Table: formation energy, Young's modulus and mean nearest-neighbour distance for crystals of four elements

The table lists formation energy, Young's modulus and mean nearest-neighbour distance for 13 crystals of four elements, calculated with SevenNet-l3i5 in SevenNet 0.13.0. The calculations do not produce the mean atomic mass. The formula determines it.

```
crystal,formation energy (eV/atom),Young's modulus (GPa),mean atomic mass (u),mean nearest-neighbour distance (Å)
Cd2AuPtPb2 (F222),-0.1650,30.5,172,2.947
Zr3Cu3AuPb2 (P-62m),-0.1406,58.5,120,2.669
Cd4Fe2Te3Se3 (Pm),-0.2991,33.5,98,2.629
Ga5InSb3As3 (Cm),-0.2175,55.9,88,2.561
RbBaFe4As4 (Cmmm),-0.4486,73.5,75,2.551
Zn3CdHgSe5 (Imm2),-0.5826,46.6,90,2.537
Hf2NiPtSi2 (P2_1/m),-1.0143,159.6,111,2.495
TiNi2IrSi4 (Pm),-0.4942,135.8,59,2.419
NiRuSiSn (Pmn2_1),-0.3938,105.3,77,2.416
TaNbVN3 (P3m1),-1.0282,283.5,61,2.144
LaYHf2O7 (Imma),-3.5773,225.1,63,2.141
Sr2NbGaO6 (P4/mmm),-2.6090,217.5,43,2.129
AlRuBi2O6 (R-3),-1.4773,133.0,64,2.041
```

- Of all entries, TaNbVN3 has the highest Young's modulus, 283.5 GPa, and Cd2AuPtPb2 the lowest, 30.5 GPa.
- A higher Young's modulus mostly comes with a smaller mean nearest-neighbour distance.
- Exceptions exist, among them TaNbVN3 and AlRuBi2O6. The Young's modulus of TaNbVN3 is higher (283.5 GPa versus 133.0 GPa), while its mean nearest-neighbour distance is larger (2.144 Å versus 2.041 Å).
- Averaged over the 3 crystals that contain cadmium, the Young's modulus is 36.9 GPa. The others average 144.8 GPa.